Maximum gap near the Fermi level, distance to the site's neighbours and substitution energy of lithium-doped crystals

The table lists the maximum gap near the Fermi level, distance to the site's neighbours and substitution energy of 10 lithium-doped crystals, as calculated with PBEsol in GPAW.

| crystal | crystal structure | defect | max. gap near the Fermi level (eV) | mean distance to neighbours (Å) | substitution energy (eV) |
|---|---|---|---|---|---|
| SnPb3Te4 | R3m | Li-doped, cell of 32 atoms | 0.48 | 3.18 | -0.5 |
| NaI | rock salt | Li-doped, cell of 32 atoms | 3.62 | 3.08 | 0.2 |
| MgCd4Te2Se3 | Cm | Li-doped, cell of 30 atoms | 0.86 | 2.58 | -0.2 |
| ZnCd3Se4 | P-43m | Li-doped, cell of 32 atoms | 0.81 | 2.52 | 0.1 |
| Zn3Cd3SeS5 | Cm | Li-doped, cell of 24 atoms | 1.31 | 2.45 | 0.0 |
| Zn2CdSeS2 | P3m1 | Li-doped, cell of 24 atoms | 1.07 | 2.42 | -0.6 |
| ZnS | P6_3mc | Li-doped, cell of 36 atoms | 2.09 | 2.37 | 0.6 |
| K4ZnAsP | R3m | Li-doped, cell of 28 atoms | 0.78 | 2.36 | 1.0 |
| BeGeP2 | I-42d | Li-doped, cell of 32 atoms | 0.67 | 2.31 | 1.2 |
| Be3Te2S | Cc | Li-doped, cell of 36 atoms | 1.69 | 2.24 | 0.3 |

The largest maximum gap near the Fermi level in the table is found for Li-doped NaI (3.62 eV), the smallest for Li-doped SnPb3Te4 (0.48 eV). In this table, distance to the site's neighbours and maximum gap near the Fermi level do not appear to be related in any clear way. Only neutral defects are considered, and atoms are taken to be exchanged with the pure elements in the energies given.